**Table of density of states near the Fermi level and Fermi velocity for crystals that contain aluminium**

The values in this table are calculated density of states near the Fermi level and Fermi velocity for 8 crystals that contain aluminium, obtained with PBEsol as implemented in FLEUR MaX-R8.1. The column of mean atomic mass is derived from the formula alone and involves no calculation.

| crystal | mean atomic mass (u) | DOS within 0.2 eV of the Fermi level (states/eV per atom) | mean Fermi velocity (×10⁵ m/s) |
|---|---|---|---|
| AlTlAs2 (P4/mmm) | 95 | 0.4 | 8.485 |
| LiAl2Ru (Heusler) | 40 | 0.4 | 7.325 |
| Lu2MgAl (Heusler) | 100 | 0.5 | 4.343 |
| AlCuAg (Imm2) | 66 | 0.2 | 10.964 |
| AlMoN2 (P-3m1) | 38 | 0.3 | 6.551 |
| AlCuAg2 (I-4m2) | 77 | 0.3 | 10.023 |
| AlNiCu (I4mm) | 50 | 0.4 | 6.641 |
| Ta2AlIr (Pmmm) | 145 | 0.6 | 4.158 |

At 10.964 ×10⁵ m/s, the Fermi velocity of AlCuAg is the highest in the table. The lowest is that of Ta2AlIr, at 4.158 ×10⁵ m/s. Where the Fermi velocity is higher, the density of states near the Fermi level is mostly lower. The tendency does not hold for AlTlAs2 and AlMoN2. Although the Fermi velocity of AlTlAs2, 8.485 ×10⁵ m/s, is higher than that of AlMoN2, 6.551 ×10⁵ m/s, its density of states near the Fermi level of 0.4 states/eV per atom is higher than the 0.3 states/eV per atom of AlMoN2. Averaged over the 3 crystals that contain copper, the Fermi velocity is 9.209 ×10⁵ m/s. For the rest it is 6.172 ×10⁵ m/s.